Computed values: defect formation energy, gap between filled and empty levels and outward shift of the neighbours of point defects in crystals that contain selenium

Here are 7 point defects in crystals that contain selenium. For each one the table gives the defect formation energy, gap between filled and empty levels and outward shift of the neighbours. These are calculated values, from PBE+D3(BJ) runs in VASP.

| crystal | crystal structure | defect | defect formation energy (eV) | gap between filled and empty levels (eV) | mean outward shift of neighbours (Å) |
|---|---|---|---|---|---|
| GeSn2Se6 | C2/m | Se vacancy (next to 1 Ge and 2 Sn), cell of 26 atoms | 0.99 | 0.000 | 0.218 |
| SbSeI | Pnma | Se vacancy, cell of 23 atoms | 1.47 | 1.256 | -0.198 |
| Sb6Te5Se4 | Cm | Se-on-Te antisite (site 5 of 5), cell of 30 atoms | -0.42 | 0.119 | -0.086 |
| HfSnSe4 | P-3m1 | Hf vacancy, cell of 23 atoms | 6.90 | 0.000 | -0.059 |
| SnSe2 | CdI2 type | Se vacancy, −1% biaxial strain in the (0001) plane, cell of 26 atoms | 1.30 | 0.000 | 0.216 |
| ScSb3Te4Se2 | Pm | Sb-on-Te antisite (site 1 of 4), cell of 30 atoms | 0.63 | 0.000 | -0.143 |
| WMoTeSe3 | P3m1 | Se vacancy (site 2 of 6), cell of 35 atoms | 3.17 | 0.000 | 0.074 |

On the whole, a crystal with a larger gap between filled and empty levels has a smaller outward shift of the neighbours. This is a tendency, not a law. Compare the Se-on-Te antisite in Sb6Te5Se4 and the Sb-on-Te antisite in ScSb3Te4Se2. The Se-on-Te antisite in Sb6Te5Se4 has the larger gap between filled and empty levels, 0.119 eV against 0.000 eV. But its outward shift of the neighbours, -0.086 Å, is larger than the -0.143 Å of the Sb-on-Te antisite in ScSb3Te4Se2. The outward shift of the neighbours ranges from -0.198 Å for the Se vacancy in SbSeI to 0.218 Å for the Se vacancy in GeSn2Se6. The mean outward shift of the neighbours is -0.142 Å for the 3 crystals that contain antimony, and 0.112 Å for the rest.

The defect energies are for neutral defects. Atoms added or removed come from, or go to, the pure elements.